**Tabulated mean nearest-neighbour distance and density of states near the Fermi level of films that contain copper**

Calculations with PBE in VASP 6.6.1 provided the mean nearest-neighbour distance and density of states near the Fermi level of 13 films that contain copper, which are listed in the table below.

```
crystal          crystal structure                     film  mean nearest-neighbour distance (Å)  DOS within 0.2 eV of the Fermi level (states/eV per atom)
CoNi2Cu(110)                  P4mm                    3.5 Å                               2.3909                                                      1.483
Ti5Co2Cu3(100)                   –   8 Å, Co at the surface                               2.4815                                                      1.089
CoCuAg(010)                 P2_1/m                    6.7 Å                               2.4555                                                      0.829
NiCuTeS(10-10)                   –    7 Å, S at the surface                               2.5079                                                      0.748
Cu5W(10-10)                 P6_322                    3.9 Å                               2.4738                                                      0.573
NiCuAgSn(100)               Pmn2_1                    8.9 Å                               2.6421                                                      0.491
Al3InCu(001)                     –  12 Å, In at the surface                               2.6695                                                      0.461
AlCu2(001)                       –  11 Å, Al at the surface                               2.5676                                                      0.444
CuSn4(110)                    Ccce                    8.5 Å                               2.7023                                                      0.434
AlCu(11-20)                   R-3m                    8.3 Å                               2.5690                                                      0.433
Cu3AgPt(001)                     –  13 Å, Ag at the surface                               2.6136                                                      0.414
Li2Zn3Cu(111)                    –  11 Å, Cu at the surface                               2.4954                                                      0.379
CuAgAu2Sn2(100)               Immm                    6.1 Å                               2.7320                                                      0.326
```

The table shows a tendency for the mean nearest-neighbour distance to be smaller in crystals whose density of states near the Fermi level is higher. NiCuAgSn(100) and Li2Zn3Cu(111) run against this tendency. NiCuAgSn(100) has the higher density of states near the Fermi level of the two (0.491 states/eV per atom and 0.379 states/eV per atom), while its mean nearest-neighbour distance is larger (2.6421 Å and 2.4954 Å). Al3InCu(001) and AlCu(11-20) form a further exception: the higher density of states near the Fermi level belongs to Al3InCu(001) (0.461 states/eV per atom compared with 0.433 states/eV per atom), yet its mean nearest-neighbour distance is larger (2.6695 Å compared with 2.5690 Å). Of the crystals in the table, 3 contain cobalt. Their mean density of states near the Fermi level is 1.134 states/eV per atom, against 0.470 states/eV per atom for the others. Among these crystals, CoNi2Cu(110) has the highest density of states near the Fermi level, at 1.483 states/eV per atom, and CuAgAu2Sn2(100) the lowest, at 0.326 states/eV per atom.